Below are density and lattice parameter c for 6 crystals of space group Imm2 that contain rhodium. All numbers come from our own r2SCAN calculations in the unnamed code.

| crystal | density (g/cm³) | c (Å) |
|---|---|---|
| Na2LiLu3Rh3Sb3 | 9.40 | 6.6666 |
| NaLi2Lu3Rh3Sb3 | 9.54 | 6.6052 |
| Pd3Rh5Mo | 12.08 | 8.1626 |
| PdRh7Mo | 12.16 | 8.1227 |
| TaPd3Rh5 | 12.99 | 8.2016 |
| Pd3Rh5W | 13.20 | 8.1607 |

The density and the lattice parameter c tend to rise together here: a higher density usually comes with a larger lattice parameter c. NaLi2Lu3Rh3Sb3 and Na2LiLu3Rh3Sb3 do not fit the tendency. With the higher density (9.54 g/cm³ against 9.40 g/cm³), NaLi2Lu3Rh3Sb3 still has the smaller lattice parameter c (6.6052 Å against 6.6666 Å).